Mean nearest-neighbour distance and density of crystals of space group Pa-3 that contain tellurium

Consider the 10 crystals of space group Pa-3 that contain tellurium in the table below, whose mean nearest-neighbour distance and density have been obtained from PBEsol calculations run in VASP 6.6.1. Only the mean atomic mass does not stem from the calculations, since the formula already determines it.

```
crystal  mean nearest-neighbour distance (Å)  density (g/cm³)  mean atomic mass (u)
IrTe2                                 2.6609             11.1                   149
OsTe2                                 2.6450             11.3                   148
ReTe2                                 2.6692             10.8                   147
SnTe2                                 2.9086              6.0                   125
RhTe2                                 2.6520              8.9                   119
MoTe2                                 2.7500              7.9                   117
NbTe2                                 2.7937              7.4                   116
ZrTe2                                 2.8988              6.5                   115
CoTe2                                 2.5537              8.7                   105
NiTe2                                 2.5992              8.3                   105
```

Of all the crystals in the table, SnTe2 has the largest mean nearest-neighbour distance, 2.9086 Å, and CoTe2 the smallest, 2.5537 Å. As a rule, though not without exceptions, a larger mean nearest-neighbour distance goes together with a lower density in this table. One exception is IrTe2 compared with CoTe2. Its mean nearest-neighbour distance of 2.6609 Å exceeds the 2.5537 Å of CoTe2, while its density of 11.1 g/cm³ is higher than the 8.7 g/cm³ of CoTe2. The series CoTe2 2.5537 Å, RhTe2 2.6520 Å, IrTe2 2.6609 Å replaces a single element by the next one down its group, and each step raises the mean nearest-neighbour distance.